Calculated mean nearest-neighbour distance, density of states near the Fermi level and work function of films that contain molybdenum

The table lists the mean nearest-neighbour distance, density of states near the Fermi level and work function of 10 films that contain molybdenum. All values were calculated with PBE in VASP 6.6.1.

<table>
<tr><th>crystal</th><th>crystal structure</th><th>film</th><th>mean nearest-neighbour distance (Å)</th><th>DOS within 0.2 eV of the Fermi level (states/eV per atom)</th><th>work function (eV)</th></tr>
<tr><td>Mo3B2(100)</td><td>P4/mbm</td><td>6.0 Å</td><td>2.099</td><td>0.50</td><td>4.509</td></tr>
<tr><td>MoSiGe(110)</td><td>I4mm</td><td>9.3 Å</td><td>2.571</td><td>0.58</td><td>4.241</td></tr>
<tr><td>W2MoSi6(010)</td><td>Fmmm</td><td>7.9 Å</td><td>2.549</td><td>0.59</td><td>4.484</td></tr>
<tr><td>HfMoSi(001)</td><td>Pnma</td><td>8.1 Å</td><td>2.581</td><td>0.64</td><td>4.285</td></tr>
<tr><td>WMo2N3(11-20)</td><td>–</td><td>9 Å, W at the surface</td><td>2.122</td><td>0.65</td><td>4.626</td></tr>
<tr><td>Nb2W2MoSi(010)</td><td>–</td><td>9 Å, Si at the surface</td><td>2.683</td><td>0.79</td><td>4.479</td></tr>
<tr><td>TaW2Mo2(010)</td><td>Fmm2</td><td>9.1 Å</td><td>2.712</td><td>0.80</td><td>4.681</td></tr>
<tr><td>Nb2WMo2(100)</td><td>–</td><td>13 Å, W at the surface</td><td>2.656</td><td>0.81</td><td>4.201</td></tr>
<tr><td>TaNb2Mo2(100)</td><td>–</td><td>13 Å, Ta at the surface</td><td>2.704</td><td>0.87</td><td>3.802</td></tr>
<tr><td>AlMo3(010)</td><td>Immm</td><td>8.8 Å</td><td>2.645</td><td>0.88</td><td>4.715</td></tr>
</table>

- In most cases, where the mean nearest-neighbour distance is larger, the density of states near the Fermi level is higher.
- The trend fails for TaW2Mo2(010) against AlMo3(010). Mean nearest-neighbour distance: 2.712 Å and 2.645 Å. Density of states near the Fermi level: 0.80 states/eV per atom and 0.88 states/eV per atom. The density of states near the Fermi level of TaW2Mo2(010) is lower despite the larger mean nearest-neighbour distance.
- Top of the range in mean nearest-neighbour distance: TaW2Mo2(010), 2.712 Å. Bottom: Mo3B2(100), 2.099 Å.